# Calculated formation energy and mean nearest-neighbour distance for crystals of two elements

This entry collects formation energy and mean nearest-neighbour distance of 11 crystals of two elements. We calculated everything with HSE06, using the unnamed plane-wave code.

| crystal | structure | formation energy (eV/atom) | mean nearest-neighbour distance (Å) |
|---|---|---|---|
| SnO2 | Pbcn | −1.664 | 2.03 |
| Nb3Ru | Fm-3m | −0.293 | 2.77 |
| BaPb2 | Pnma | −0.548 | 3.28 |
| Ti2Ta | Cmcm | 0.097 | 2.78 |
| AuSn4 | Ccce | −0.007 | 2.88 |
| NbCr2 | cubic Laves | 0.694 | 2.57 |
| V7Fe | I4/mmm | 0.039 | 2.51 |
| Ni2Rh7 | P-31m | −0.057 | 2.62 |
| Zr3C2 | P-3m1 | −0.874 | 2.27 |
| Cr3Sn | P6_3/mmc | 0.976 | 2.41 |
| Nb4W5 | P-3m1 | −0.060 | 2.74 |

We see no clear connection between formation energy and mean nearest-neighbour distance for these crystals.